Below are 14 chromium-doped crystals with their maximum atomic spin moment and gap between filled and empty levels. The values come from calculations with PBEsol, run in VASP.

| crystal | crystal structure | defect | max. spin moment of an atom (μB) | gap between filled and empty levels (eV) |
|---|---|---|---|---|
| Ba3Mn2O8 | R-3m | Cr-doped, cell of 26 atoms | 1.58 | 0.00 |
| RbMnF3 | cubic perovskite | Cr-doped, cell of 40 atoms | 4.49 | 0.11 |
| Cu2ZnSnS4 | I-4 | Cr-doped, cell of 32 atoms | 2.14 | 0.31 |
| Cs2PtH6 | Fm-3m | Cr-doped, cell of 36 atoms | 2.05 | 0.00 |
| Ca2VO3 | C2/m | Cr-doped, cell of 48 atoms | 3.43 | 0.20 |
| Ge3Sn3N8 | R-3m | Cr-doped, cell of 28 atoms | 1.75 | 0.00 |
| MnF2 | P4_2/mnm | Cr-doped, cell of 24 atoms | 4.52 | 0.67 |
| KLaO2 | R-3m | Cr-doped, cell of 28 atoms | 2.79 | 1.83 |
| Si3N4 | P6_3/m | Cr-doped, cell of 28 atoms | 1.78 | 0.64 |
| Mn3Cd2Te5 | R3m | Cr-doped, cell of 30 atoms | 4.29 | 0.00 |
| Ge2SiN4 | R3m | Cr-doped, cell of 28 atoms | 1.81 | 0.29 |
| SnO2 | Pa-3 | Cr-doped, cell of 24 atoms | 2.03 | 0.00 |
| MnMoO4 | P2/c | Cr-doped, cell of 24 atoms | 2.82 | 0.00 |
| CuInS2 | I-42d | Cr-doped, cell of 40 atoms | 3.73 | 0.00 |

The maximum atomic spin moment is largest for Cr-doped MnF2 (4.52 μB) and smallest for Cr-doped Ba3Mn2O8 (1.58 μB). In this table, the maximum atomic spin moment does not clearly track the gap between filled and empty levels.